Crystals of space group Pm that contain tin: transverse speed of sound, longitudinal speed of sound and maximum zone-centre phonon frequency without LO shift

The transverse speed of sound, longitudinal speed of sound and maximum zone-centre phonon frequency without LO shift of 6 crystals of space group Pm that contain tin in this table come from PET-MAD-S 1.6 calculations in UPET 0.3.1.

```
crystal      transverse speed of sound (km/s)  longitudinal speed of sound (km/s)  max. phonon at Γ, no LO shift (cm⁻¹)
Cu2AgAu3Sn2                             1.139                                3.06                                199.41
InCuAgSn                                1.206                                3.12                                183.17
Sn2Te2SeS                               1.361                                2.53                                271.71
Cu3Ag2PdSn2                             1.703                                3.84                                185.81
Ge3Sn3N8                                2.856                                5.52                                869.06
Si11Sn5                                 3.133                                5.52                                474.35
```

The transverse speed of sound and the longitudinal speed of sound tend to rise together: a higher transverse speed of sound mostly comes with a higher longitudinal speed of sound. Sn2Te2SeS does not fit this trend. Its transverse speed of sound is higher than that of Cu2AgAu3Sn2 (1.361 km/s against 1.139 km/s), yet its longitudinal speed of sound is lower (2.53 km/s against 3.06 km/s). Mean longitudinal speed of sound: 3.34 km/s for the 3 crystals that contain copper, 4.52 km/s for the rest.